Crystals with the cubic Laves structure: formation energy, density and lattice parameter a from calculation

This table reports the formation energy, density and lattice parameter a of 8 crystals with the cubic Laves structure, calculated with r2SCAN using VASP.

| crystal | formation energy (eV/atom) | density (g/cm³) | a (Å) |
|---|---|---|---|
| ZrW2 | -0.14 | 13.694 | 7.6357 |
| HfZn2 | -0.25 | 10.656 | 7.2780 |
| NbMo2 | 0.10 | 9.202 | 7.4360 |
| Fe2Ni | 0.23 | 7.865 | 6.6022 |
| CaIn2 | -0.47 | 5.532 | 8.6518 |
| CaGa2 | -0.48 | 4.878 | 7.8780 |
| ZrAl2 | -0.61 | 4.577 | 7.4972 |
| Ca2La | 0.26 | 2.740 | 10.2025 |

At the upper end of the range of formation energy lies Ca2La with 0.26 eV/atom, and at the lower end ZrAl2 with -0.61 eV/atom. For these entries, knowing the formation energy does not allow the density to be judged in any clear way.